### Selenium-doped crystals: calculated distance to the site's neighbours and maximum gap near the Fermi level

The following table summarizes the distance to the site's neighbours and maximum gap near the Fermi level calculated for 17 selenium-doped crystals, where every calculation used HSE06 in the unnamed code.

```
crystal	crystal structure	defect	mean distance to neighbours (Å)	max. gap near the Fermi level (eV)
Y2Si2O7	P2_1/m	Se-doped, cell of 44 atoms	2.17	5.9
Li7TaO6	R3	Se-doped, cell of 56 atoms	2.38	4.7
ZrSiO4	I4_1/amd	Se-doped, cell of 48 atoms	2.10	4.5
BaLa2PdO5	P4/mbm	Se-doped, cell of 36 atoms	2.30	3.6
GeS2	Fdd2	Se-doped, cell of 36 atoms	2.35	3.4
MgTe	R3m	Se-doped, cell of 42 atoms	2.62	3.3
SiN2	Pa-3	Se-doped, cell of 48 atoms	2.05	3.2
CaTa4O11	P6_322	Se-doped, cell of 32 atoms	2.59	3.1
TaGaO4	P2/c	Se-doped, cell of 24 atoms	2.40	3.1
MgWO4	P2/c	Se-doped, cell of 24 atoms	2.29	3.0
SnO2	P4_2/mnm	Se-doped, cell of 24 atoms	2.45	1.5
ZnAg2SnS4	I-42m	Se-doped, cell of 32 atoms	2.59	1.3
InSb	zinc blende	Se-doped, cell of 32 atoms	2.86	0.8
La3Au3Bi4	I-43d	Se-doped, cell of 40 atoms	2.91	0.7
AlCdBiTe	R3m	Se-doped, cell of 28 atoms	2.65	0.6
Ga4SnSb2Te	I-42m	Se-doped, cell of 32 atoms	2.63	0.6
In7As4P3	R3	Se-doped, cell of 28 atoms	2.75	0.6
```

Of all entries, Se-doped La3Au3Bi4 shows the largest distance to the site's neighbours, 2.91 Å, and Se-doped SiN2 the smallest, 2.05 Å. A smaller maximum gap near the Fermi level is mostly found in crystals whose distance to the site's neighbours is larger.

For Se-doped Li7TaO6 and Se-doped SiN2 the tendency does not hold. With 2.38 Å, the distance to the site's neighbours of Se-doped Li7TaO6 is larger than the 2.05 Å of Se-doped SiN2, yet its maximum gap near the Fermi level, 4.7 eV, is larger than 3.2 eV. Another case of this kind is Se-doped MgTe, whose distance to the site's neighbours of 2.62 Å exceeds the 2.29 Å of Se-doped MgWO4, yet whose maximum gap near the Fermi level of 3.3 eV is larger than the corresponding 3.0 eV. Although Se-doped MgTe and Se-doped AlCdBiTe have nearly the same distance to the site's neighbours (2.62 Å and 2.65 Å), their maximum gaps near the Fermi level differ clearly, at 3.3 eV and 0.6 eV. The 3 crystals that contain silicon have a mean distance to the site's neighbours of 2.11 Å, while the remaining ones average 2.56 Å.